## Calculated ionisation energy and electron affinity for films with (100) faces

Each row holds one of 13 films with (100) faces, with its ionisation energy and electron affinity as calculated by r2SCAN in VASP 6.6.1.

| crystal | crystal structure | film | ionisation energy (eV) | electron affinity (eV) |
|---|---|---|---|---|
| Cd2SeS(100) | Pmn2_1 | 8.4 Å | 6.13 | 4.19 |
| MgZn4O5(100) | C2/m | 17.4 Å | 4.86 | 4.73 |
| MgTaNbO6(100) | P-42_1m | 4.7 Å | 8.29 | 4.78 |
| AlGa2N3(100) | Imm2 | 6.3 Å | 5.93 | 3.64 |
| SrCu2O3(100) | Cmmm | 7.8 Å | 4.33 | 4.19 |
| Li2MgZrO4(100) | I-4m2 | 4.2 Å | 5.54 | 1.15 |
| SrHfO3(100) | Pnma | 8.7 Å | 6.02 | 1.95 |
| Sc2O3(100) | C2/m | 5.6 Å | 6.65 | 2.29 |
| In3SbAs2(100) | I-4m2 | 4.4 Å | 5.04 | 3.70 |
| Zn5SeS4(100) | Imm2 | 7.7 Å | 6.25 | 3.36 |
| Pb7SeS6(100) | C2/m | 8.6 Å | 4.78 | 3.82 |
| SiGe(100) | Iba2 | 10.2 Å, H-capped | 4.30 | 3.87 |
| Sc3InN4(100) | I4/mmm | 9.0 Å | 4.10 | 2.44 |

- Across these crystals, the electron affinity and the ionisation energy do not relate in any obvious pattern.
- Nearly equal electron affinities (4.73 eV for MgZn4O5(100), 4.78 eV for MgTaNbO6(100)) go with clearly different ionisation energies (4.86 eV and 8.29 eV).
- The table's largest electron affinity belongs to MgTaNbO6(100) (4.78 eV), its smallest to Li2MgZrO4(100) (1.15 eV).